## Table: lattice parameter c, Debye temperature and longitudinal speed of sound of crystals of space group Imma

Below: lattice parameter c, Debye temperature and longitudinal speed of sound for 9 crystals of space group Imma, as calculated with r2SCAN in VASP.

```
crystal	c (Å)	elastic Debye temperature (K)	longitudinal speed of sound (km/s)
MgAlGaO4	8.23	720	8.548
VRu	8.58	497	6.697
SnSO	9.10	361	4.994
Cd2SnO4	9.50	341	5.294
SrPbO3	5.99	340	4.943
Ca3SiS	7.27	317	5.548
BaPbO3	6.13	300	4.582
Ca3SiSe	7.32	252	4.695
Sr3SiS	7.69	223	4.140
```

Of the crystals in the table, MgAlGaO4 had the highest longitudinal speed of sound (8.548 km/s) and Sr3SiS the lowest longitudinal speed of sound (4.140 km/s). The table showed a tendency for the Debye temperature to be higher in crystals whose longitudinal speed of sound was higher. One case ran the other way: Ca3SiS, with the higher longitudinal speed of sound (5.548 km/s against 4.994 km/s for SnSO), had a Debye temperature of 317 K, lower than the 361 K of SnSO.